Calculated band gaps for crystals of four elements

What follows is a table of 8 crystals of four elements. The band gaps in it were calculated at the rev-vdW-DF2 level with VASP. Before these calculations, the structures had been relaxed with a different method, PBE. The mean atomic mass isn't a calculated result. It follows directly from the chemical formula.

\begin{tabular}{lrr}
\hline
crystal & mean atomic mass (u) & band gap (eV) \\
\hline
CsLi2AuS2 (C2/m) & 68.0 & 2.5 \\
AlGaB4As6 (Cm) & 49.1 & 0.3 \\
TiSnPb2O6 (P4mm) & 67.7 & 2.1 \\
Al3Ga3PN5 (P3m1) & 32.6 & 0.0 \\
NaLaSn2O6 (I-42m) & 49.5 & 1.7 \\
Zr2Ge2PCl (P4mm) & 65.7 & 0.0 \\
RbKLa2S4 (C2/m) & 66.3 & 2.6 \\
CaMgCdS3 (P-62m) & 45.5 & 1.5 \\
\hline
\end{tabular}

Among the 3 crystals that contain sulfur, the mean band gap is 2.2 eV. The remaining crystals give 0.8 eV. There is a general tendency for the mean atomic mass to be higher when the band gap is larger, but it is a tendency, not a strict rule. For CaMgCdS3 and Zr2Ge2PCl, the band gap is 1.5 eV and 0.0 eV, and the mean atomic mass is 45.5 u and 65.7 u. Here the crystal with the larger band gap has the lower mean atomic mass, against the tendency.

Bear in mind that some of these crystals exist only on paper, and calculations of this kind cannot tell whether all of them can be made.